The following table holds calculated values. It gives the densities of states near the Fermi level for 12 crystals that contain germanium. The calculations used LDA in GPAW. The crystal structures had been relaxed beforehand with a different method, PBEsol. Unlike the other columns, the mean atomic mass does not come from the calculations. It is read off the formula. Calculations of this kind do not show whether these crystals can be made. Some of them exist only on paper.

<table>
<tr><th>crystal</th><th>structure</th><th>DOS within 0.2 eV of the Fermi level (states/eV per atom)</th><th>mean atomic mass (u)</th></tr>
<tr><td>Co4SiGe</td><td>P-6m2</td><td>0.98</td><td>56</td></tr>
<tr><td>CoNiGe</td><td>P3m1</td><td>0.79</td><td>63</td></tr>
<tr><td>Zr3Co3SiGe2</td><td>P-62m</td><td>0.79</td><td>69</td></tr>
<tr><td>VGe2Sn</td><td>P-4m2</td><td>0.79</td><td>79</td></tr>
<tr><td>Hg3Ge3B2C2</td><td>P-6m2</td><td>0.28</td><td>87</td></tr>
<tr><td>NbGe2Sn</td><td>P-4m2</td><td>0.76</td><td>89</td></tr>
<tr><td>Pd3PtSiGe3</td><td>Pm</td><td>0.29</td><td>95</td></tr>
<tr><td>MnAg2GeTe4</td><td>I-42m</td><td>0.45</td><td>107</td></tr>
<tr><td>NiPtGe</td><td>P6_3/mmc</td><td>0.63</td><td>109</td></tr>
<tr><td>PdIr3SiGe3</td><td>Pm</td><td>0.29</td><td>116</td></tr>
<tr><td>Pt2SiGe</td><td>Pmc2_1</td><td>0.23</td><td>123</td></tr>
<tr><td>GeSn2Pb</td><td>Pmm2</td><td>0.15</td><td>129</td></tr>
</table>

No crystal in the table has a density of states near the Fermi level above that of Co4SiGe, which is 0.98 states/eV per atom. None has a density of states near the Fermi level below that of GeSn2Pb, which is 0.15 states/eV per atom. In most cases, the crystal with the higher mean atomic mass has the lower density of states near the Fermi level. NiPtGe and Hg3Ge3B2C2 form an exception. NiPtGe has the higher mean atomic mass of the two, with 109 u against 87 u. Its density of states near the Fermi level, however, is higher, with 0.63 states/eV per atom against 0.28 states/eV per atom. Consider the 3 crystals that contain cobalt. Their density of states near the Fermi level has a mean of 0.85 states/eV per atom. The other crystals have a mean density of states near the Fermi level of 0.43 states/eV per atom.